The table below lists the band gaps of 18 crystals of space group P31m, calculated with r2SCAN in GPAW. The calculations start from structures that had been relaxed beforehand with PBEsol. The mean atomic mass follows from the formula, so it is not a calculated result.

| crystal | mean atomic mass (u) | band gap (eV) |
|---|---|---|
| SiGe2Sn | 73 | 0.00 |
| NiBi2 | 159 | 0.00 |
| PtBi2 | 204 | 0.00 |
| Mn3Co3SO5 | 38 | 0.00 |
| Ga5SbAs6 | 77 | 0.00 |
| Ga6As5N | 67 | 0.16 |
| Ga5InAs6 | 76 | 0.75 |
| Al2GaIn3N6 | 46 | 1.18 |
| Ga6AsN5 | 47 | 1.52 |
| ScAl2In3N6 | 44 | 1.72 |
| ScGa3In2N6 | 47 | 1.89 |
| MgZn2O3 | 34 | 2.02 |
| Zn3Be3Te2Se3S | 62 | 2.44 |
| ScAl3In2N6 | 37 | 2.63 |
| AlGa5N6 | 38 | 2.91 |
| Zn3Be3TeSe3S2 | 54 | 3.02 |
| Al9Ga2InN12 | 28 | 3.31 |
| ScAl2B3N6 | 18 | 4.07 |

As a rule, though with some exceptions, the crystals with the larger band gaps have the lower mean atomic masses. For Zn3Be3Te2Se3S (band gap 2.44 eV, mean atomic mass 62 u) and Mn3Co3SO5 (band gap 0.00 eV, mean atomic mass 38 u), the tendency fails: the larger band gap belongs to Zn3Be3Te2Se3S, yet its mean atomic mass is higher.

A further case of this kind is Zn3Be3TeSe3S2 compared with ScAl2In3N6. Although Zn3Be3TeSe3S2 has the larger band gap of the two, at 3.02 eV against 1.72 eV, its mean atomic mass is higher, at 54 u against 44 u. Averaged over the 6 crystals that contain aluminium, the band gap is 2.64 eV, compared with 0.98 eV for the rest.